## Calculated elastic constant C44 and bulk modulus for crystals that contain zinc

Here are 8 crystals that contain zinc. For each one the table gives the elastic constant C44 and bulk modulus. These are calculated values, from rev-vdW-DF2 runs in VASP 6.6.1.

| crystal | structure | C44 (GPa) | bulk modulus (GPa) |
|---|---|---|---|
| MgZn3I8 | P-3m1 | 5 | 19.95 |
| Mg3ZnI8 | P-3m1 | 6 | 18.29 |
| ZnSnS2 | R3m | 8 | 27.43 |
| ZnTe | zinc blende | 30 | 46.38 |
| ZnO | P4_2/mnm | 31 | 125.12 |
| YZn | CsCl type | 44 | 63.68 |
| TiZn3 | Cu3Au type | 77 | 104.08 |
| Zn3Mo | Cu3Au type | 97 | 143.24 |

Compare the elastic constant C44 with the bulk modulus. In most cases the crystal whose elastic constant C44 is higher also has the higher bulk modulus. Mg3ZnI8 is an exception. Its elastic constant C44 is higher than that of MgZn3I8 (6 GPa against 5 GPa). Yet its bulk modulus is lower: 18.29 GPa against 19.95 GPa. The elastic constant C44 ranges from 5 GPa for MgZn3I8 to 97 GPa for Zn3Mo.